Calculated band gaps for 8 crystals that contain titanium (r2SCAN+rVV10, VASP). Unlike the other columns, the mean atomic mass follows from the formula alone.

```json
[
  {"crystal": "ZrTiGe2O8", "structure": "I-4m2", "band gap (eV)": 3.19, "mean atomic mass (u)": 34.4},
  {"crystal": "TiO2", "structure": "P4_2/nmc", "band gap (eV)": 2.81, "mean atomic mass (u)": 26.6},
  {"crystal": "Hf2Ti3O10", "structure": "R-3m", "band gap (eV)": 1.86, "mean atomic mass (u)": 44.0},
  {"crystal": "ZrTiN2Cl2", "structure": "Pmm2", "band gap (eV)": 1.34, "mean atomic mass (u)": 39.7},
  {"crystal": "Ti2Ta", "structure": "P3m1", "band gap (eV)": 0.00, "mean atomic mass (u)": 92.2},
  {"crystal": "TiTaTe4", "structure": "P-3m1", "band gap (eV)": 0.00, "mean atomic mass (u)": 123.2},
  {"crystal": "TiMo3", "structure": "Fm-3m", "band gap (eV)": 0.00, "mean atomic mass (u)": 83.9},
  {"crystal": "TiMo2", "structure": "I4/mmm", "band gap (eV)": 0.00, "mean atomic mass (u)": 79.9}
]
```

The 3 crystals that contain oxygen have a mean band gap of 2.62 eV, the others one of 0.27 eV. The band gap broadly runs against the mean atomic mass: a higher mean atomic mass usually comes with a smaller band gap. The trend fails for ZrTiGe2O8 and TiO2. Although the mean atomic mass of ZrTiGe2O8 is higher (34.4 u, against 26.6 u), its band gap is larger, at 3.19 eV against 2.81 eV.